Work function, surface energy, density of states near the Fermi level and mean nearest-neighbour distance across films that contain cobalt

The rows hold 9 films that contain cobalt. Their work function, surface energy, density of states near the Fermi level and mean nearest-neighbour distance are calculated values, obtained with PBE in the unnamed code.

| crystal | crystal structure | film | work function (eV) | surface energy (J/m²) | DOS within 0.2 eV of the Fermi level (states/eV per atom) | mean nearest-neighbour distance (Å) |
|---|---|---|---|---|---|---|
| Al6CoNi3Ru2(010) | Cmmm | 18.7 Å | 4.842 | 1.79 | 0.428 | 2.49 |
| CoNiAs2(11-20) | P-3m1 | 5.4 Å | 4.862 | 1.13 | 0.787 | 2.30 |
| Al2In2CoAu(11-20) | R-3m | 6.3 Å | 4.321 | 0.97 | 0.646 | 2.51 |
| AlCo(110) | CsCl type | 10.0 Å | 4.861 | 2.15 | 0.614 | 2.44 |
| Hf3CoPd2Ge3(010) | Amm2 | 5.9 Å | 3.638 | 1.98 | 0.774 | 2.61 |
| CoRh(11-20) | WC type | 5.3 Å | 4.538 | 2.32 | 1.288 | 2.47 |
| Al2CoRu(110) | Heusler | 8.3 Å | 4.736 | 2.28 | 0.869 | 2.51 |
| Fe4Co(110) | I4/m | 9.0 Å | 4.018 | 2.57 | 0.771 | 2.43 |
| Co2PtSi6(001) | Immm | 11.5 Å | 4.858 | 1.72 | 0.465 | 2.31 |

No crystal in the table exceeds CoNiAs2(11-20) in work function, at 4.862 eV. None falls below Hf3CoPd2Ge3(010), at 3.638 eV. Sort the rows by mean nearest-neighbour distance, and the work function mostly falls. Exceptions exist. Take Al6CoNi3Ru2(010): its mean nearest-neighbour distance, 2.49 Å, is larger than that of Fe4Co(110), 2.43 Å. Yet its work function, 4.842 eV, is larger than that of Fe4Co(110), 4.018 eV.